PBE calculations in the unnamed plane-wave code gave the mean nearest-neighbour distance and net spin moment per atom listed here for 14 crystals that contain dysprosium. The column of mean atomic mass is taken from the formula alone.

```
crystal        structure  mean atomic mass (u)  mean nearest-neighbour distance (Å)  net moment per atom (μB)
DyGaO3               R3c                 56.04                                 2.03                       1.0
DyTaO4              P2/c                 67.91                                 1.99                       0.8
RbKDy2S4            C2/m                 72.23                                 2.89                       1.2
DyAgO2          I4_1/amd                 75.59                                 2.33                       1.3
LaDyRu6B3C         P-6m2                 79.36                                 2.32                       0.4
DyTiSi            P4/nmm                 79.48                                 2.79                       1.6
LaDyRu6BC3         P-6m2                 79.56                                 2.29                       0.4
LaDyRu6C4         P6/mmm                 79.66                                 2.27                       0.4
DyMnSi              Pnma                 81.84                                 2.57                       2.3
DyCoSi              Pnma                 83.17                                 2.51                       1.6
DyRuSi              Pnma                 97.22                                 2.61                       1.7
DyTlTeSe             R3m                143.36                                 3.08                       1.2
DyEr             WC type                164.88                                 3.62                       3.8
DyPtBi      half-Heusler                188.85                                 2.94                       1.6
```

The mean nearest-neighbour distance is largest for DyEr, at 3.62 Å, and smallest for DyTaO4, at 1.99 Å. Where the mean nearest-neighbour distance is larger, the mean atomic mass tends to be higher too.

Compare RbKDy2S4 and LaDyRu6C4: the mean nearest-neighbour distance is 2.89 Å against 2.27 Å, so larger for RbKDy2S4, but the mean atomic mass of RbKDy2S4, 72.23 u, is lower than the 79.66 u of LaDyRu6C4. DyTiSi and DyCoSi likewise run against the trend, since the mean nearest-neighbour distance of DyTiSi is larger, 2.79 Å compared with 2.51 Å, while its mean atomic mass is lower, 79.48 u compared with 83.17 u. RbKDy2S4 and DyPtBi have nearly the same mean nearest-neighbour distance (2.89 Å, 2.94 Å) but clearly different mean atomic masses (72.23 u, 188.85 u).